# Results for sheets that contain indium: minimum direct gap and mean nearest-neighbour distance

Listed here are minimum direct gap and mean nearest-neighbour distance for 17 sheets that contain indium. They were obtained from calculations with GPAW at the r2SCAN level.

| crystal | minimum direct gap (eV) | mean nearest-neighbour distance (Å) |
|---|---|---|
| InBCO | 1.07 | 1.879 |
| InCl3 | 4.63 | 2.535 |
| Ga3In3Te2Se4 | 1.67 | 2.546 |
| InGeBiS4 | 0.99 | 2.613 |
| In3TeSeS | 2.00 | 2.623 |
| In4TeSe2S | 1.76 | 2.631 |
| In6Te3SeS2 | 1.88 | 2.653 |
| InBr3 | 3.61 | 2.697 |
| InGeBiSe4 | 0.87 | 2.740 |
| ScInTeSe2 | 1.70 | 2.759 |
| InSbTeSe2 | 1.32 | 2.818 |
| In2BrCl | 2.85 | 2.873 |
| InSbTe2Se | 0.98 | 2.928 |
| InI3 | 2.32 | 2.938 |
| InGeBiTe4 | 0.92 | 2.949 |
| InBr | 2.91 | 2.955 |
| BaIn2Te4 | 1.10 | 3.073 |

In this table the minimum direct gap is largest for InCl3 and smallest for InGeBiSe4, with values of 4.63 eV and 0.87 eV. Sorting the crystals by mean nearest-neighbour distance gives no systematic ordering of the minimum direct gap. For the 3 crystals in the table that contain bromine, the minimum direct gap averages 3.12 eV. The remaining crystals average 1.66 eV.